**Band gap and ionisation energy across a set of films with (010) faces**

For this exercise we calculated the band gap and ionisation energy of 10 films with (010) faces with rSCAN, using VASP, and collected the results in the table. The structures used here were not relaxed with the same method: they had been relaxed with PBEsol beforehand.

```
crystal          crystal structure    film  band gap (eV)  ionisation energy (eV)
BiSbSe3(010)                    Cc  11.2 Å          1.117                    5.14
ZnCd3Se4(010)                   Cm   6.3 Å          2.251                    6.14
CsRbCu2O4(010)                Amm2   5.1 Å          1.254                    3.22
HgPb3Te3Se(010)               Amm2  18.2 Å          0.621                    4.79
TaVO5(010)                  P2_1/m   7.4 Å          1.927                    6.98
TiO2(010)                     Pbca  13.8 Å          2.672                    8.22
Bi2O3(010)                  P2_1/c   4.0 Å          3.495                    5.57
Na2SO4(010)                   Fddd   4.9 Å          5.287                    6.82
Ga2AsP(010)                     Cm  11.7 Å          1.528                    5.48
Sb4Te3Se3(010)                C2/m   8.3 Å          1.030                    5.10
```

No crystal in the table exceeds Na2SO4(010) in band gap (5.287 eV), and none falls below HgPb3Te3Se(010) (0.621 eV). In most cases, the crystal with the larger band gap also has the higher ionisation energy. Bi2O3(010) and TaVO5(010) go against this. The band gap is larger for Bi2O3(010) (3.495 eV) than for TaVO5(010) (1.927 eV), whereas the ionisation energy of Bi2O3(010), 5.57 eV, is lower than that of TaVO5(010), 6.98 eV.